This table holds phonon-limited resistivity at 300 K, density, c-axis Drude plasma energy and formation energy of 11 crystals of space group P-3m1. Each value is a PBEsol result from the unnamed code.

```
crystal,resistivity from phonons at 300 K (μΩ cm),density (g/cm³),c-axis Drude plasma energy (eV),formation energy (eV/atom)
ZrNb2C3,23,7.5,5.39,-0.751
In3Au2,16,10.8,7.13,-0.175
CuAgSb2,15,8.2,6.60,0.040
Ti2VC3,28,5.3,4.29,-0.807
Y3Sb2S,37,5.8,2.50,-1.487
Sc3Sb2S,38,5.2,2.23,-1.290
TiAl2Ru3,15,8.3,4.22,-0.721
La3Sb2S,44,6.3,2.32,-1.557
Al2Cu,6,4.5,5.83,-0.099
In3Pt2,10,12.3,4.11,-0.489
Al3NiRu2,4,7.5,4.57,-0.706
```

La3Sb2S has the highest phonon-limited resistivity at 300 K in the table, 44 μΩ cm. Al3NiRu2 has the lowest, 4 μΩ cm. The table shows a tendency: a higher formation energy goes mostly with a lower phonon-limited resistivity at 300 K. The tendency does not always hold. For CuAgSb2, the formation energy is higher than for Al3NiRu2 (0.040 eV/atom against -0.706 eV/atom), and still its phonon-limited resistivity at 300 K is higher (15 μΩ cm against 4 μΩ cm). Mean phonon-limited resistivity at 300 K: 40 μΩ cm for the 3 crystals that contain sulfur, 15 μΩ cm for the others.